**Crystals of four elements: volume per atom, formation energy and density**

For 9 crystals of four elements, the volume per atom, formation energy and density below were calculated with r2SCAN+rVV10 in VASP 6.6.1. Mean atomic masses are taken from the formula and were not calculated.

| crystal | structure | volume per atom (Å³) | mean atomic mass (u) | formation energy (eV/atom) | density (g/cm³) |
|---|---|---|---|---|---|
| TiNbCN | P3m1 | 10.387 | 42 | -1.2297 | 6.666 |
| Ca2TiSnO6 | R3 | 12.703 | 34 | -3.0187 | 4.480 |
| In3B3P2N4 | P3m1 | 12.807 | 41 | 0.0207 | 5.347 |
| ZnCd2Sn3O6 | P4mm | 16.561 | 62 | -1.1553 | 6.203 |
| TaMoTeS3 | P3m1 | 20.473 | 83 | -0.9437 | 6.768 |
| W2TeSe2S | Pm | 21.291 | 114 | -0.5379 | 8.908 |
| PtSnSe2S2 | P2/m | 22.694 | 89 | -0.5271 | 6.535 |
| HfSnPbC | R3m | 23.112 | 129 | 0.1655 | 9.276 |
| Ge3Sb2Te4Se2 | R3m | 27.900 | 103 | -0.0862 | 6.113 |

The density ranges from 4.480 g/cm³ for Ca2TiSnO6 to 9.276 g/cm³ for HfSnPbC. Density and mean atomic mass mostly rise together here.

TiNbCN runs against this: its density is higher than that of Ge3Sb2Te4Se2 (6.666 g/cm³ against 6.113 g/cm³), but its mean atomic mass is lower (42 u against 103 u). Despite heavier atoms, Ge3Sb2Te4Se2 has the lower density. Each atom occupies 27.900 Å³ against 10.387 Å³ for TiNbCN, and since density is mean atomic mass over volume per atom, the larger volume explains the result. For TiNbCN and TaMoTeS3, the density is close (6.666 g/cm³, 6.768 g/cm³), while the mean atomic mass is not (42 u, 83 u). Whether every crystal listed can be made is not settled by these calculations. Some are known only on paper.